# Project table of silicon interstitials with defect formation energy and maximum shift of a host atom

The table below lists the defect formation energy and maximum shift of a host atom of 12 silicon interstitials, all calculated with PET-OMat-S in UPET.

```
crystal   crystal structure                                                                       defect  defect formation energy (eV)  max. shift of a host atom (Å)
Si2N2O               Cmc2_1                                            Si interstitial, cell of 31 atoms                          5.26                          0.554
PdPtSi2              Pmn2_1                                            Si interstitial, cell of 33 atoms                          3.34                          1.911
NiSi3P4               I-42m                                            Si interstitial, cell of 33 atoms                          3.03                          1.571
Si3Ge4Sn              P-4m2                                            Si interstitial, cell of 33 atoms                          2.96                          0.157
SiGe               wurtzite                                            Si interstitial, cell of 49 atoms                          2.74                          2.544
Si4Ge3Sn                 Pm  Si interstitial, +0.75% biaxial strain in the (100) plane, cell of 33 atoms                          2.60                          0.089
SiSn                     Cm                                            Si interstitial, cell of 25 atoms                          2.27                          1.562
Sr3CaSi8                R32                                            Si interstitial, cell of 25 atoms                          2.21                          1.262
Mg6SiGe2               Immm                                            Si interstitial, cell of 37 atoms                          2.06                          0.078
HfTaSi2                R-3m                                            Si interstitial, cell of 29 atoms                          1.65                          1.099
Si                 I4_1/amd                                            Si interstitial, cell of 33 atoms                          1.46                          0.608
Li15Si4               I-43d                                            Si interstitial, cell of 39 atoms                          1.37                          2.455
```

The largest maximum shift of a host atom belongs to the Si interstitial in SiGe, with 2.544 Å, and the smallest maximum shift of a host atom to the Si interstitial in Mg6SiGe2, with 0.078 Å. In this table, the maximum shift of a host atom and the defect formation energy show no clear relation to each other. We treat the defects as neutral, and the defect energies are given for exchange of atoms with the pure elements.